A look at mean nearest-neighbour distance and density across crystals of space group C2/m

We calculated mean nearest-neighbour distance and density for 19 crystals of space group C2/m with PBE, using GPAW 26.7.0, and put the results in the table below.

```
crystal    mean nearest-neighbour distance (Å)  density (g/cm³)
TiSi3O8                                   1.81            4.112
NbAlO4                                    1.87            4.230
Ge4C                                      2.13            5.360
Ta2NbC3                                   2.23           12.109
Be5Al4Fe2                                 2.31            3.500
CoNi3Si8                                  2.33            4.803
SiGe2                                     2.41            4.231
Si2Sn                                     2.44            3.875
FeNi                                      2.47            8.327
NbAsP                                     2.56            6.356
Al6CuRu2                                  2.61            5.553
TaAs2                                     2.62            9.986
Na3Li2Cl5                                 2.67            2.100
NiBi2                                     2.71           10.839
KLaAl8                                    2.79            2.947
NbSb2                                     2.87            8.112
Sn6SeS5                                   2.91            5.194
NaSb2                                     2.97            4.417
Pb3TeSe2                                  3.12            7.937
```

If you try to line up mean nearest-neighbour distance against density here, no pattern really shows up. Take the 4 crystals that contain aluminium: mean density 4.058 g/cm³. The others: mean density 6.517 g/cm³. With PBE, calculated volumes tend to be slightly too large, and so the densities are slightly too low.